# Results for crystals that contain molybdenum: net spin moment per atom and density of states near the Fermi level

The table below lists the net spin moment per atom and density of states near the Fermi level of 8 crystals that contain molybdenum, calculated with LDA in FLEUR. The geometries used here were obtained from an earlier relaxation with r2SCAN. It should be borne in mind that calculations of this kind leave open whether each crystal can be made, as some exist only on paper.

| crystal | structure | net moment per atom (μB) | DOS within 0.2 eV of the Fermi level (states/eV per atom) |
|---|---|---|---|
| Ba2FeMoO6 | Fm-3m | 0.4 | 0.196 |
| Ba2MnMoO6 | Fm-3m | 0.4 | 0.285 |
| Ba2CoMoO6 | Fm-3m | 0.3 | 0.450 |
| CoIrMo2 | P3m1 | 0.1 | 1.012 |
| CoPtMo2 | P3m1 | 0.2 | 1.054 |
| CoNiMo2 | P3m1 | 0.2 | 1.066 |
| NbCo6Mo | P4/mmm | 0.3 | 1.205 |
| CoMo | CsCl type | 0.8 | 2.047 |

In terms of net spin moment per atom, the extremes are CoMo (0.8 μB) and CoIrMo2 (0.1 μB). The density of states near the Fermi level does not appear to follow the net spin moment per atom in any consistent way here.